Here we look at 6 crystals that contain chlorine. Their band gap, Fermi velocity and volume per atom were calculated with PBE in VASP and are given in the table.

| crystal | structure | band gap (eV) | mean Fermi velocity (×10⁵ m/s) | volume per atom (Å³) |
|---|---|---|---|---|
| Co2PCl | P-4m2 | 0.0 | 1.49 | 14.9 |
| V2Cl | C222 | 0.0 | 2.30 | 15.1 |
| Mn2NCl | R-3m | 0.0 | 2.49 | 12.7 |
| CoNiPCl | P3m1 | 0.0 | 3.00 | 15.9 |
| MgCuPCl | P4/mmm | 0.0 | 3.72 | 17.8 |
| In2PCl | R-3m | 0.0 | 5.18 | 25.7 |

The largest volume per atom belongs to In2PCl (25.7 Å³). The smallest volume per atom belongs to Mn2NCl (12.7 Å³). On the whole, the volume per atom goes up with the Fermi velocity: where the Fermi velocity is higher, the volume per atom tends to be larger too. The tendency does not hold everywhere. Compare Mn2NCl and Co2PCl: the Fermi velocity is 2.49 ×10⁵ m/s for Mn2NCl and 1.49 ×10⁵ m/s for Co2PCl, while the volume per atom is 12.7 Å³ for Mn2NCl and 14.9 Å³ for Co2PCl, so the volume per atom of Mn2NCl is smaller. Band gaps calculated with PBE are usually smaller than measured ones.